The table lists the electronic permittivity, band gap and birefringence of 6 crystals of three elements, calculated with PBEsol+U in VASP 6.6.1. Before these calculations, all structures had been relaxed with r2SCAN. Mean atomic masses are taken from the formulas, not from the calculations.

| crystal | electronic relative permittivity | band gap (eV) | mean atomic mass (u) | birefringence, extraordinary less ordinary index |
|---|---|---|---|---|
| Na2WO4 (spinel) | 2.859 | 5.03 | 42 | 0.0000 |
| VGa3O7 (R3m) | 4.129 | 3.61 | 34 | −0.0096 |
| SrTiO3 (cubic perovskite) | 5.630 | 2.34 | 37 | 0.0000 |
| BaTiO3 (P4mm) | 5.697 | 2.17 | 47 | −0.1222 |
| CuPN2 (I-42d) | 5.961 | 2.38 | 31 | −0.0193 |
| ZnBeTe2 (P-4m2) | 8.031 | 1.77 | 82 | 0.0093 |

The highest electronic permittivity in the table belongs to ZnBeTe2, 8.031, the lowest to Na2WO4, 2.859. The band gap mostly falls as the electronic permittivity rises: a higher electronic permittivity tends to mean a smaller band gap. Against this tendency, CuPN2 has a higher electronic permittivity than SrTiO3 (5.961 against 5.630) and yet a larger band gap (2.38 eV against 2.34 eV).